The electron affinity, band gap and ionisation energy given here for 14 films that contain silicon were calculated, with LDA as the method and GPAW as the code. Before these calculations, the structures had been relaxed with PBEsol.

| crystal | crystal structure | film | electron affinity (eV) | band gap (eV) | ionisation energy (eV) |
|---|---|---|---|---|---|
| SiC(110) | zinc blende | 9.3 Å, H-capped | 3.3 | 1.956 | 5.3 |
| Si3Ge(11-20) | R3m | 7.8 Å, H-capped | 3.7 | 1.091 | 4.8 |
| Sc2Si2O7(110) | C2/m | 5.1 Å | 3.7 | 3.577 | 7.3 |
| SiGe(110) | zinc blende | 13.8 Å, H-capped | 3.7 | 0.816 | 4.5 |
| Si3GeSn2(100) | Imm2 | 8.2 Å, H-capped | 3.8 | 0.809 | 4.6 |
| ZrSiO4(110) | – | 9 Å, O at the surface | 3.9 | 4.217 | 8.1 |
| TiSiC2(11-20) | P3m1 | 4.9 Å | 4.1 | 0.372 | 4.5 |
| Si3N4(0001) | P6_3/m | 7.3 Å | 4.2 | 1.899 | 6.1 |
| Mg5Si5Bi2As8(11-20) | – | 10 Å, Bi at the surface | 4.4 | 0.240 | 4.6 |
| ZrSiSeO3(110) | – | 9 Å, Se at the surface | 4.4 | 1.173 | 5.6 |
| SiGeO4(110) | C222_1 | 15.0 Å | 4.4 | 4.130 | 8.5 |
| MgSiAs2(11-20) | – | 10 Å, As at the surface | 4.5 | 0.392 | 4.9 |
| SiO2(110) | C222_1 | 13.1 Å | 4.6 | 1.750 | 6.4 |
| Si3SnC4(11-20) | P3m1 | 8.0 Å | 4.9 | 0.219 | 5.1 |

As a rule, the ionisation energy tends to be higher where the band gap is larger. Compare SiGe(110) and Si3SnC4(11-20): SiGe(110) has a larger band gap, 0.816 eV against 0.219 eV, and still its ionisation energy of 4.5 eV is lower than the 5.1 eV of Si3SnC4(11-20).